The table below lists the elastic constant C44 and lattice parameter c of 7 crystals of space group P3, as they were calculated with PET-OMat-S in UPET.

```
crystal      C44 (GPa)  c (Å)
Ge7Sn5              26   7.13
ZrHf4Ta5Si6         59   5.40
ZrSi5SnC5           67   5.20
Si5SnPbC5           89   5.57
TaSi5SnC5           92   5.08
Si5GeSnC5           99   5.44
TiWCN              144   5.69
```

The values of the lattice parameter c were scattered without a clear pattern when set against the elastic constant C44. The highest elastic constant C44 in the table was that of TiWCN, 144 GPa, and the lowest was that of Ge7Sn5, 26 GPa.